The work function and maximum atomic spin moment of 8 films with (10-10) faces are listed below. They were computed with SIESTA 5.4.2, using PBEsol. All structures had first been relaxed with PBE.

```
crystal,crystal structure,film,work function (eV),max. spin moment of an atom (μB)
MnCdTe2(10-10),P-3m1,14.7 Å,4.91,4.361
NbMnAs2(10-10),P-3m1,12.4 Å,4.75,3.607
CrSb(10-10),NiAs type,10.4 Å,4.81,3.222
CoRh(10-10),R-3m,4.6 Å,4.55,2.053
Co2Pd(10-10),P6_3/mmc,14.5 Å,4.34,2.038
Co2Rh(10-10),CdI2 type,6.8 Å,4.41,1.999
CoRu(10-10),P-3m1,4.6 Å,4.76,1.765
Zr2VN3(10-10),–,"8 Å, V at the surface",3.15,1.009
```

The work function is largest for MnCdTe2(10-10), with 4.91 eV. It is smallest for Zr2VN3(10-10), with 3.15 eV. The work function and the maximum atomic spin moment tend to rise together. Where the work function is larger, the maximum atomic spin moment is mostly larger too. Compare CoRu(10-10) with CoRh(10-10). The work function is larger for CoRu(10-10) (4.76 eV) than for CoRh(10-10) (4.55 eV). Still, the maximum atomic spin moment of CoRu(10-10) is smaller, at 1.765 μB against 2.053 μB. CrSb(10-10) and CoRu(10-10) are close in work function (4.81 eV, 4.76 eV). They differ clearly in maximum atomic spin moment (3.222 μB, 1.765 μB).